Below are calculated values of lattice parameter a and density for 6 crystals of space group P-43m that contain bromine. All calculations used LDA in Quantum ESPRESSO 7.5.

```
crystal,a (Å),density (g/cm³)
SiPb4IBr3,6.99,5.960
Zn4SiIBr3,6.24,4.478
Ba4GeBr4,7.33,3.973
Sr4SiIBr3,7.11,3.446
Ca4GeBr4,6.66,3.107
Ca4SiIBr3,6.80,2.932
```

The data give no clear link between the density and the lattice parameter a.